## Summary of Young's modulus, minimum optical phonon frequency and Debye temperature for crystals of space group Cmmm

For 12 crystals of space group Cmmm we calculated the Young's modulus, minimum optical phonon frequency and Debye temperature with SevenNet-l3i5 in SevenNet. The values are set out in the following table.

<table>
<tr><th>crystal</th><th>Young's modulus (GPa)</th><th>min. optical phonon at Γ (cm⁻¹)</th><th>elastic Debye temperature (K)</th></tr>
<tr><td>In4TeSeO4</td><td>38</td><td>−89.3</td><td>180</td></tr>
<tr><td>LaLuMgGe2</td><td>81</td><td>54.5</td><td>248</td></tr>
<tr><td>NbMo3</td><td>109</td><td>73.2</td><td>266</td></tr>
<tr><td>Mg3ZnF8</td><td>117</td><td>85.0</td><td>531</td></tr>
<tr><td>AlCu2Pt</td><td>123</td><td>84.8</td><td>288</td></tr>
<tr><td>ZrNb3O8</td><td>148</td><td>−240.7</td><td>439</td></tr>
<tr><td>Al6CoNi3Ru2</td><td>154</td><td>110.8</td><td>422</td></tr>
<tr><td>Y3TaO7</td><td>213</td><td>−151.0</td><td>511</td></tr>
<tr><td>WMoSi4</td><td>258</td><td>96.9</td><td>491</td></tr>
<tr><td>Sc2AlInN4</td><td>294</td><td>128.4</td><td>693</td></tr>
<tr><td>Sc5InN6</td><td>305</td><td>146.0</td><td>720</td></tr>
<tr><td>TiSiO4</td><td>335</td><td>143.8</td><td>893</td></tr>
</table>

At the top of the range for minimum optical phonon frequency is Sc5InN6, with 146.0 cm⁻¹. At the bottom is ZrNb3O8, with −240.7 cm⁻¹. The data suggest that the minimum optical phonon frequency is generally higher for crystals with a higher Young's modulus. Y3TaO7 and Mg3ZnF8 are an exception: the Young's modulus of Y3TaO7 is higher (213 GPa against 117 GPa), but its minimum optical phonon frequency of −151.0 cm⁻¹ is lower than that of Mg3ZnF8 (85.0 cm⁻¹). Negative entries in the phonon frequency table should be read as imaginary frequencies. They indicate that the structure is unstable as given.